Calculation setup: PBE, code VASP. The table gives minimum direct gaps for 9 crystals that contain scandium. Before these calculations, all crystal structures were relaxed with PBEsol. Note on the mass column: it is determined by the formula and involves no calculation.

```
crystal,structure,mean atomic mass (u),minimum direct gap (eV)
Sc3AlN4,C2/m,27.23,1.334
ScN,P6_3/mmc,29.48,1.116
YSc3Al2N6,C2/m,30.15,0.471
Y2ScAlO6,P4/mmm,34.57,2.383
YScO3,R-3c,36.37,3.508
SrSc2HfO6,Imm2,45.20,3.935
ScTaO4,C2/m,48.32,4.147
ScAlBi2O6,P4/mmm,58.59,1.039
Sc2Pb2Te5,Cm,126.92,0.974
```

Minimum direct gap and mean atomic mass show no clear relation in this table.